Computed mean nearest-neighbour distance and surface energy of films with (110) faces

Using LAMMPS with MEAM, the mean nearest-neighbour distance and surface energy were calculated for 11 films with (110) faces, and the table below presents them side by side.

| crystal | crystal structure | film | mean nearest-neighbour distance (Å) | surface energy (J/m²) |
|---|---|---|---|---|
| CoCu2(110) | I4/mmm | 8.7 Å | 2.4914 | 1.6 |
| MnFeNi2(110) | P4mm | 5.2 Å | 2.4756 | 1.9 |
| AlPd(110) | P2_13 | 13.7 Å | 2.4815 | 1.5 |
| Al3CoNi2(110) | P4/mmm | 8.0 Å | 2.4359 | 1.5 |
| Cu(110) | fcc | 14.2 Å | 2.5060 | 1.4 |
| Rh(110) | fcc | 6.7 Å | 2.6821 | 2.9 |
| MnCoNi2(110) | Pmmm | 4.1 Å | 2.4350 | 1.6 |
| Mo(110) | bcc | 11.2 Å | 2.7250 | 2.8 |
| Fe3CoNi2(110) | Pmmm | 4.1 Å | 2.4070 | 2.0 |
| Fe4Co(110) | I4/m | 13.5 Å | 2.4566 | 2.5 |
| LiMg(110) | CsCl type | 9.7 Å | 3.0368 | 0.6 |

Rh(110) stands out with a surface energy of 2.9 J/m², the highest in the table, while the surface energy of LiMg(110), at 0.6 J/m², is the lowest. Comparing the surface energy with the mean nearest-neighbour distance across the table, we find no consistent pattern connecting them.